# Tabulated minimum optical phonon frequency, mean nearest-neighbour distance and maximum zone-centre phonon frequency without LO shift for crystals that contain germanium

For 9 crystals that contain germanium, the minimum optical phonon frequency, mean nearest-neighbour distance and maximum zone-centre phonon frequency without LO shift were calculated with rev-vdW-DF2 in CP2K 2026.2, and the results are collected in the following table.

| crystal | structure | min. optical phonon at Γ (cm⁻¹) | mean nearest-neighbour distance (Å) | max. phonon at Γ, no LO shift (cm⁻¹) |
|---|---|---|---|---|
| Au2Ge2Te5 | P-3m1 | −37 | 2.9312 | 145.7 |
| Sc2Ge2Te5 | P-3m1 | −34 | 2.9387 | 244.5 |
| GePb | wurtzite | 18 | 2.7840 | 172.9 |
| CdGeP2 | I-42d | 54 | 2.4237 | 358.8 |
| SiGe2 | I-4m2 | 78 | 2.4431 | 389.5 |
| SiGe3 | P-4m2 | 82 | 2.4523 | 382.2 |
| TiGeO3 | R-3 | 105 | 1.9309 | 662.8 |
| CoGe | P2_13 | 133 | 2.3766 | 288.8 |
| PtGe2 | fluorite | 149 | 2.6473 | 164.1 |

The maximum zone-centre phonon frequency without LO shift tends to be lower where the mean nearest-neighbour distance is larger. An exception is provided by Sc2Ge2Te5 and PtGe2. The mean nearest-neighbour distance is larger for Sc2Ge2Te5, at 2.9387 Å compared with 2.6473 Å, yet the maximum zone-centre phonon frequency without LO shift of Sc2Ge2Te5 is higher, at 244.5 cm⁻¹ compared with 164.1 cm⁻¹. The maximum zone-centre phonon frequency without LO shift ranges from 145.7 cm⁻¹ for Au2Ge2Te5 to 662.8 cm⁻¹ for TiGeO3. Where a phonon frequency appears as negative in the table, an imaginary frequency is meant, and the structure is thereby shown not to be stable in this form.